# Calculated density of states near the Fermi level and maximum shift of a host atom of point defects in crystals that contain germanium

Here is what I got for 13 point defects in crystals that contain germanium. The table lists their density of states near the Fermi level and maximum shift of a host atom, all calculated with PBE in VASP.

| crystal | crystal structure | defect | DOS within 0.4 eV of the Fermi level (states/eV per atom) | max. shift of a host atom (Å) |
|---|---|---|---|---|
| WMoSi2Ge2 | P4mm | Mo vacancy, cell of 23 atoms | 0.2 | 0.073 |
| Ge | diamond | Ge vacancy, cell of 31 atoms | 0.2 | 0.327 |
| Pd6Si2Ge | P3 | N interstitial, cell of 28 atoms | 0.3 | 0.393 |
| Rh6GePb | P-6m2 | Rh vacancy (site 2 of 2), cell of 23 atoms | 1.0 | 0.213 |
| Ti3TaSi2Ge2 | Pmmm | Ta vacancy, cell of 31 atoms | 0.7 | 0.142 |
| Si5Ge2C3 | R3m | C vacancy (site 3 of 3), cell of 29 atoms | 0.2 | 1.335 |
| Si4GeSn2C5 | Pm | Si vacancy (site 4 of 4), cell of 23 atoms | 0.2 | 0.390 |
| GeSn | wurtzite | Sn-on-Ge antisite, cell of 36 atoms | 0.1 | 0.130 |
| Si2GeC | R3m | Ge-on-C antisite, +0.5% biaxial strain in the (0001) plane, cell of 28 atoms | 0.2 | 0.401 |
| SnGeSiC | P3m1 | Ge vacancy, cell of 35 atoms | 0.1 | 0.369 |
| WSiGe2O8 | Immm | O vacancy (next to 2 Ge and 1 W), cell of 23 atoms | 0.2 | 0.701 |
| Si5GeC2 | Pmm2 | Si vacancy (site 5 of 5), cell of 31 atoms | 0.2 | 0.345 |
| Mg5Ge | R32 | Mg vacancy (next to 3 Ge and 9 Mg), cell of 23 atoms | 0.4 | 0.162 |

The maximum shift of a host atom ranges from 0.073 Å for the Mo vacancy in WMoSi2Ge2 up to 1.335 Å for the C vacancy in Si5Ge2C3. As far as I can tell, the maximum shift of a host atom doesn't follow the density of states near the Fermi level here, in either direction. Taking only the 5 crystals that contain carbon, the average maximum shift of a host atom is 0.568 Å. The remaining crystals average 0.268 Å.